### Films that contain cadmium compared by surface energy, band gap and mean nearest-neighbour distance

The table lists the surface energy, band gap and mean nearest-neighbour distance of 11 films that contain cadmium, calculated with r2SCAN in VASP.

```
crystal,crystal structure,film,surface energy (J/m²),band gap (eV),mean nearest-neighbour distance (Å)
MgCdS2(11-20),R3m,4.1 Å,0.48,3.27,2.389
CdSb2(100),Pna2_1,17.0 Å,0.26,1.12,2.807
CdSe(110),zinc blende,10.8 Å,0.37,1.64,2.617
CaCdPb(10-10),P-62m,13.3 Å,0.80,0.00,3.077
ZnCdO2(11-20),R3m,5.1 Å,0.90,1.32,1.951
Cd2PCl(11-20),P3m1,4.3 Å,0.21,2.21,2.469
Cd2HgTe2Se(11-20),P3m1,4.5 Å,0.19,1.91,2.683
CdHgS2(100),Pca2_1,7.2 Å,0.28,1.67,2.460
Cd2Pb3Se5(010),C2/m,9.0 Å,0.27,1.25,2.835
ScCd3(0001),P6_3/mmc,9.6 Å,0.88,0.00,3.022
CdZnS2(11-20),R3m,9.9 Å,0.43,2.34,2.351
```

On the whole, entries whose band gap is larger show a smaller mean nearest-neighbour distance. Compare Cd2PCl(11-20) and ZnCdO2(11-20): Cd2PCl(11-20) has the larger band gap, 2.21 eV against 1.32 eV, yet its mean nearest-neighbour distance of 2.469 Å is larger than the 1.951 Å found for ZnCdO2(11-20). For the 3 crystals that contain sulfur, the mean band gap is 2.43 eV, compared with 1.18 eV for all other entries.